### Point defects in crystals that contain platinum: density of states near the Fermi level and substitution energy from calculation

The table below lists the density of states near the Fermi level and substitution energy of 11 point defects in crystals that contain platinum, all calculated with HSE06 in the unnamed plane-wave code.

| crystal | crystal structure | defect | DOS within 0.4 eV of the Fermi level (states/eV per atom) | substitution energy (eV) |
|---|---|---|---|---|
| MgPd2Pt5 | I4/mmm | Ag-doped, cell of 32 atoms | 0.63 | 0.20 |
| Al2Pt | antifluorite | Mn-doped, cell of 24 atoms | 0.37 | 4.12 |
| Mg2TaPt3 | P4/mmm | Zn-doped, cell of 24 atoms | 0.33 | 0.35 |
| PtSn2 | fluorite | Au-doped, cell of 24 atoms | 0.31 | 1.56 |
| Ag3Pt | Cu3Au type | Pd-doped, cell of 32 atoms | 0.23 | −0.37 |
| GaPt5P | P4/mmm | Ag-doped, cell of 28 atoms | 0.22 | 2.12 |
| MgPt5P | P4/mmm | Pb-doped, cell of 28 atoms | 0.21 | 1.96 |
| PtTe2 | CdI2 type | Fe-doped, cell of 27 atoms | 0.20 | 1.64 |
| PtSi | Pnma | Fe-doped, cell of 32 atoms | 0.19 | 1.48 |
| AlPt | P2_13 | Sn-doped, cell of 32 atoms | 0.19 | 4.06 |
| Pt2Ge | P-62m | Au-doped, cell of 27 atoms | 0.12 | 0.63 |

Among these crystals, Mn-doped Al2Pt has the highest substitution energy, 4.12 eV, and Pd-doped Ag3Pt the lowest substitution energy, −0.37 eV. No clear relation between the substitution energy and the density of states near the Fermi level is apparent in this table.

The defects are neutral, and their energies refer to atoms exchanged with the pure elements.